## Net spin moment per atom and density of states near the Fermi level of crystals that contain oxygen

In the table, 6 crystals that contain oxygen are given with their net spin moment per atom and density of states near the Fermi level, which were obtained from RPBE calculations in Quantum ESPRESSO 7.5. Prior to these calculations, the structures were relaxed with PBEsol. Mean atomic masses are taken from the formulas and are not results of the calculations.

```json
[
  {"crystal": "InFeO3", "structure": "R-3c", "net moment per atom (μB)": 0.54, "mean atomic mass (u)": 43.73, "DOS within 0.2 eV of the Fermi level (states/eV per atom)": 0.60},
  {"crystal": "GaCuO2", "structure": "P3m1", "net moment per atom (μB)": 0.04, "mean atomic mass (u)": 41.32, "DOS within 0.2 eV of the Fermi level (states/eV per atom)": 0.40},
  {"crystal": "TiNbO4", "structure": "I-4m2", "net moment per atom (μB)": 0.10, "mean atomic mass (u)": 34.13, "DOS within 0.2 eV of the Fermi level (states/eV per atom)": 0.54},
  {"crystal": "Y2MoN2O2", "structure": "P-6m2", "net moment per atom (μB)": 0.12, "mean atomic mass (u)": 47.68, "DOS within 0.2 eV of the Fermi level (states/eV per atom)": 0.22},
  {"crystal": "AlRuSb2O6", "structure": "C2/m", "net moment per atom (μB)": 0.08, "mean atomic mass (u)": 46.76, "DOS within 0.2 eV of the Fermi level (states/eV per atom)": 0.31},
  {"crystal": "La2MoN2O2", "structure": "P-6m2", "net moment per atom (μB)": 0.16, "mean atomic mass (u)": 61.97, "DOS within 0.2 eV of the Fermi level (states/eV per atom)": 0.21}
]
```

Crystals with a higher mean atomic mass tend to have a lower density of states near the Fermi level. InFeO3 and GaCuO2 go against this. Although the mean atomic mass of InFeO3 (43.73 u) is higher than that of GaCuO2 (41.32 u), a higher density of states near the Fermi level is obtained for InFeO3: 0.60 states/eV per atom against 0.40 states/eV per atom. The highest density of states near the Fermi level in the table is found for InFeO3 (0.60 states/eV per atom), the lowest for La2MoN2O2 (0.21 states/eV per atom).